## A survey of mean nearest-neighbour distance, density and formation energy in crystals that contain copper

Here we compare 13 crystals that contain copper in terms of their mean nearest-neighbour distance, density and formation energy. The values were computed with SevenNet-l3i5, using SevenNet.

| crystal | mean nearest-neighbour distance (Å) | density (g/cm³) | formation energy (eV/atom) |
|---|---|---|---|
| InCuPtSn (F-43m) | 2.882 | 11.091 | 0.034 |
| CuAg2Bi (Pmm2) | 2.843 | 10.230 | 0.119 |
| Cu2AgSn (Pm) | 2.687 | 9.049 | 0.033 |
| NiCuAg2Sn4 (C2/m) | 2.652 | 7.921 | -0.058 |
| CuI (zinc blende) | 2.622 | 5.697 | -0.247 |
| Cu2PtRh (R3m) | 2.605 | 12.908 | -0.017 |
| Cu2Pt (P-3m1) | 2.586 | 13.284 | -0.100 |
| GaNiCuPt (F-43m) | 2.582 | 12.121 | -0.367 |
| Al2Co2Cu (I4/mmm) | 2.477 | 6.310 | -0.340 |
| Al3NiCu (P-3m1) | 2.431 | 4.701 | -0.442 |
| SrCu2O3 (Pmmn) | 2.030 | 5.344 | -1.333 |
| BaSrCu4O4 (I-4m2) | 1.991 | 5.600 | -1.357 |
| CuSO4 (Pmn2_1) | 1.574 | 3.477 | -0.993 |

- The density spans a range from 3.477 g/cm³ for CuSO4 to 13.284 g/cm³ for Cu2Pt.
- Crystals with a higher formation energy mostly show a higher density too, even if a few do not follow this pattern.
- One exception is CuAg2Bi: its formation energy of 0.119 eV/atom is higher than that of Cu2Pt (-0.100 eV/atom), but its density, 10.230 g/cm³, is lower than the 13.284 g/cm³ of Cu2Pt.
- If we separate out the 4 crystals that contain platinum, their mean density comes to 12.351 g/cm³, while the rest average 6.481 g/cm³.